**Crystals of space group P-3m1 that contain nickel: volume per atom, density, density of states near the Fermi level and formation energy**

This entry collects 16 crystals of space group P-3m1 that contain nickel. For each one, the volume per atom, density, density of states near the Fermi level and formation energy were calculated with r2SCAN, and the runs were done in the unnamed code.

```
crystal   volume per atom (Å³)  density (g/cm³)  DOS within 0.2 eV of the Fermi level (states/eV per atom)  formation energy (eV/atom)
Al3CoNi2                 11.60             6.14                                                      0.644                       -0.60
NiAgSn2                  19.79             8.47                                                      0.392                       -0.06
CoNiAs2                  13.76             8.07                                                      0.616                       -0.24
Al3NiRh2                 12.83             7.45                                                      0.607                       -0.95
Co2NiSi6                 12.60             5.05                                                      0.213                       -0.43
Al2Ni                    13.45             4.64                                                      0.356                       -0.31
TiAl3Ni2                 13.38             5.09                                                      0.509                       -0.52
Al3Ni2Rh                 12.34             6.76                                                      0.540                       -0.80
In3Ni2                   17.60             8.71                                                      0.332                       -0.22
NiSn2                    20.27             8.09                                                      0.392                        0.05
Ga3Ni2                   13.58             7.99                                                      0.252                       -0.43
AlNi2                    11.22             7.12                                                      0.561                       -0.49
Ti2Ni                    14.79             5.78                                                      1.006                       -0.06
Al3Ni2                   13.52             4.87                                                      0.236                       -0.64
Ga2Ni                    13.94             7.87                                                      0.403                       -0.11
NiAuSn2                  19.54            10.48                                                      0.424                       -0.20
```

Of all entries, NiSn2 has the largest volume per atom (20.27 Å³) and AlNi2 has the smallest volume per atom (11.22 Å³). Crystals with a larger volume per atom tend to have a higher formation energy as well, though the trend has exceptions. Compare Al3NiRh2 with AlNi2. The volume per atom is 12.83 Å³ for Al3NiRh2 and 11.22 Å³ for AlNi2, so Al3NiRh2 has the larger volume per atom. Even so, its formation energy is lower: -0.95 eV/atom against -0.49 eV/atom. With a volume per atom of 12.83 Å³, Al3NiRh2 is close to Co2NiSi6 at 12.60 Å³. Their formation energies are not close, though, at -0.95 eV/atom and -0.43 eV/atom. In Al3Ni2 13.52 Å³, Ga3Ni2 13.58 Å³, In3Ni2 17.60 Å³, a single element moves down its group from one entry to the next, and each step brings a rise in the volume per atom. Among these crystals, 3 contain tin. Their mean volume per atom is 19.87 Å³, while the rest have a mean volume per atom of 13.43 Å³.